## Calculated volume per atom, formation energy and density of crystals that contain carbon

For 8 crystals that contain carbon, the volume per atom, formation energy and density were calculated with r2SCAN, using VASP 6.6.1, and the results are collected in the table. The column of mean atomic mass comes from the formula, not from the calculations.

```
crystal,volume per atom (Å³),formation energy (eV/atom),mean atomic mass (u),density (g/cm³)
HfSi4C5 (R3m),11.4,-0.24,35.1,5.1
ZrTa5C6 (P-3m1),11.4,-0.80,89.0,12.9
Hf4Nb3C7 (C2/m),11.9,-1.00,76.9,10.8
GeC (R3m),11.9,0.31,42.3,5.9
Ta3B2C (Amm2),12.0,-0.40,96.1,13.2
Si5GeSnC5 (Pm),12.7,0.18,32.7,4.3
Ta3SiC4 (P-43m),13.2,0.00,77.4,9.7
GeSnPb6C6 (R3m),20.2,1.19,107.6,8.8
```

The density and the mean atomic mass move mostly in the same direction: a higher density usually goes with a higher mean atomic mass. Compare ZrTa5C6 with GeSnPb6C6: although ZrTa5C6 has the higher density, 12.9 g/cm³ as opposed to 8.8 g/cm³, its mean atomic mass (89.0 u) is lower than that of GeSnPb6C6 (107.6 u). Although the atoms of GeSnPb6C6 are heavier, it is the less dense of the two because they take up more room: 20.2 Å³ per atom against 11.4 Å³ for ZrTa5C6. Averaged over the 3 crystals that contain tantalum, the density is 11.9 g/cm³, and over the remaining ones it is 7.0 g/cm³.